## Selected point defects in crystals that contain oxygen: calculated defect formation energy, maximum atomic spin moment and maximum gap near the Fermi level

For each of 6 point defects in crystals that contain oxygen, the table gives the defect formation energy, maximum atomic spin moment and maximum gap near the Fermi level as calculated with PBEsol in Quantum ESPRESSO 7.5.

```
crystal    crystal structure                                      defect  defect formation energy (eV)  max. spin moment of an atom (μB)  max. gap near the Fermi level (eV)
SiO2                  P3_221                Si vacancy, cell of 26 atoms                           7.7                             0.785                                3.83
MgZnGa4O8              F-43m         Zn-on-Ga antisite, cell of 28 atoms                           3.0                             0.144                                2.27
LaYP2O8                I-4m2   P vacancy (site 2 of 2), cell of 35 atoms                          16.4                             1.239                                2.80
Zr3HfO8                P-4m2  Zr vacancy (site 1 of 2), cell of 47 atoms                          16.6                             0.589                                3.45
AlGaO3                   R32                Ga vacancy, cell of 39 atoms                           9.0                             0.384                                3.76
Y2O3                    Ia-3           Li interstitial, cell of 41 atoms                           1.4                             0.020                                3.75
```

The P vacancy in LaYP2O8 has the largest maximum atomic spin moment in the table, 1.239 μB. The smallest is that of the Li interstitial in Y2O3, 0.020 μB. The table shows a broad positive relation between maximum atomic spin moment and defect formation energy: a larger maximum atomic spin moment usually accompanies a higher defect formation energy. An exception is the Si vacancy in SiO2: its maximum atomic spin moment is larger than that of the Zr vacancy in Zr3HfO8 (0.785 μB against 0.589 μB), yet its defect formation energy is lower (7.7 eV against 16.6 eV).

The defects are neutral. Their energies refer to atoms exchanged with the pure elements.